The density and mean nearest-neighbour distance were calculated for 13 crystals of four elements. The method is vdW-DF-cx. The program is VASP. The mean atomic mass comes from the formula, not from the calculations.

```
crystal      structure  density (g/cm³)  mean nearest-neighbour distance (Å)  mean atomic mass (u)
NiPdPtRu          Pmmm             14.2                               2.6674                 115.3
Li2PbBiSb         P4mm              6.5                               2.9350                 110.4
In4TeSe2S         P3m1              5.4                               2.6762                  97.1
GaIn2Sb2P        I-4m2              5.4                               2.6279                  95.6
Co3Ni3PtW        P-4m2             13.2                               2.5075                  91.5
FeCo3Ni3Pt       P-4m2             11.2                               2.4745                  75.5
AlGa2InSe4        P3m1              4.8                               2.5118                  74.6
Mn2Fe4CoNi        Pmmm              8.4                               2.4251                  56.4
TiSnSeO2          Pmm2              5.4                               2.1337                  55.5
CoNi2Mo2Si4       P3m1              6.4                               2.3351                  53.4
SrTiSeO2          Pmm2              4.7                               2.1857                  49.3
Y2Sc2InN5         C2/m              5.9                               2.2813                  45.3
SrCaTi2O6       P4/mmm              4.5                               2.0927                  31.9
```

- The mean atomic mass and the mean nearest-neighbour distance tend to rise together. A higher mean atomic mass mostly goes with a larger mean nearest-neighbour distance.
- TiSnSeO2 is an exception. Its mean atomic mass is higher than that of Y2Sc2InN5 (55.5 u against 45.3 u). But its mean nearest-neighbour distance is smaller: 2.1337 Å against 2.2813 Å.
- The mean nearest-neighbour distance is largest for Li2PbBiSb (2.9350 Å) and smallest for SrCaTi2O6 (2.0927 Å).